The following values of surface energy and work function were obtained from PBEsol calculations in VASP 6.6.1 for 11 films with (101) faces that contain oxygen.

| crystal | crystal structure | film | surface energy (J/m²) | work function (eV) |
|---|---|---|---|---|
| La2BiO2(101) | I4/mmm | 11.6 Å | 0.8 | 1.73 |
| Li4WO4(101) | I4/m | 11.6 Å | 0.3 | 2.88 |
| NiO(101) | P4_2/mmc | 9.7 Å | 1.2 | 5.14 |
| HfWO4(101) | P4/mmm | 5.7 Å | 1.1 | 3.76 |
| AgO(101) | P4_2/mmc | 8.3 Å | 0.6 | 5.53 |
| PtO(101) | P4_2/mmc | 8.0 Å | 1.0 | 5.59 |
| Ce2BiO2(101) | I4/mmm | 7.6 Å | 1.0 | 2.11 |
| Gd2BiO2(101) | I4/mmm | 3.7 Å | 0.9 | 3.44 |
| CuO(101) | P4_2/mmc | 7.6 Å | 0.8 | 5.44 |
| FeO(101) | P4_2/mmc | 9.7 Å | 0.7 | 5.05 |
| Y2BiO2(101) | I4/mmm | 11.1 Å | 1.0 | 2.33 |

The largest work function in the table belongs to PtO(101), at 5.59 eV, and the smallest to La2BiO2(101), at 1.73 eV. There is no clear tendency linking the surface energy to the work function here. Although the work function of NiO(101) (5.14 eV) is close to that of FeO(101) (5.05 eV), their surface energy differs clearly: 1.2 J/m² against 0.7 J/m².